Point defects in crystals that contain oxygen: maximum atomic spin moment and gap between filled and empty levels

This table holds calculated values for 9 point defects in crystals that contain oxygen. It gives their maximum atomic spin moment and gap between filled and empty levels. AM05 in VASP was used. Before these calculations, the structures were relaxed with HSE06.

| crystal | crystal structure | defect | max. spin moment of an atom (μB) | gap between filled and empty levels (eV) |
|---|---|---|---|---|
| BeO | P4_2/mnm | As-doped, cell of 32 atoms | 0.4 | 0.37 |
| In2Ge2O7 | C2/m | Bi-doped, cell of 33 atoms | 0.2 | 0.00 |
| ZrO2 | Pca2_1 | Sb-doped, cell of 48 atoms | 0.3 | 0.21 |
| CaAl2O4 | P2_1/m | Sn-doped, cell of 28 atoms | 0.3 | 0.00 |
| Y2O3 | C2/m | Nb-doped, cell of 30 atoms | 1.4 | 0.41 |
| HfO2 | Pca2_1 | 12.5% H | 0.2 | 0.00 |
| ZrSiO4 | I4_1/a | As-doped, cell of 24 atoms | 0.3 | 0.33 |
| MgO | rock salt | 6.25% Nb | 2.2 | 0.40 |
| SrCa4O5 | C2/m | P-doped, cell of 30 atoms | 0.3 | 0.00 |

Crystals with a larger gap between filled and empty levels mostly have a larger maximum atomic spin moment. Nb-doped Y2O3 is an exception. Its gap between filled and empty levels is larger than that of MgO with 6.25% Nb (0.41 eV against 0.40 eV). But its maximum atomic spin moment is smaller: 1.4 μB against 2.2 μB.